# A survey of electron affinity, ionisation energy and minimum direct gap in films that contain aluminium

Calculations with PBEsol in GPAW supplied the electron affinity, ionisation energy and minimum direct gap for the 7 films that contain aluminium listed here. Relaxation of the crystal structures preceded these calculations and was carried out with LDA.

| crystal | crystal structure | film | electron affinity (eV) | ionisation energy (eV) | minimum direct gap (eV) |
|---|---|---|---|---|---|
| AlInS3(10-10) | P6_3/mmc | 10.2 Å | 4.692 | 5.65 | 1.0 |
| Al2AsP(11-20) | P3m1 | 9.8 Å | 3.967 | 5.60 | 1.7 |
| GaAlP2(11-20) | P3m1 | 11.5 Å | 4.103 | 5.58 | 1.7 |
| Ga3AlAs4(010) | Cm | 4.0 Å | 3.633 | 5.49 | 1.9 |
| Al2GaP3(11-20) | P3m1 | 5.8 Å | 5.147 | 5.49 | 0.5 |
| AlInSbP(11-20) | R3m | 4.2 Å | 3.518 | 5.26 | 1.8 |
| Al3GaSbAs3(010) | Cm | 10.2 Å | 4.524 | 5.09 | 0.9 |

The minimum direct gap ranges from 0.5 eV for Al2GaP3(11-20) to 1.9 eV for Ga3AlAs4(010). Crystals with a larger electron affinity tend, on the whole, to have a smaller minimum direct gap. The tendency does not hold everywhere. For AlInS3(10-10), the electron affinity is 4.692 eV, above the 4.524 eV of Al3GaSbAs3(010), but the minimum direct gap of AlInS3(10-10), 1.0 eV, is larger than that of Al3GaSbAs3(010), 0.9 eV.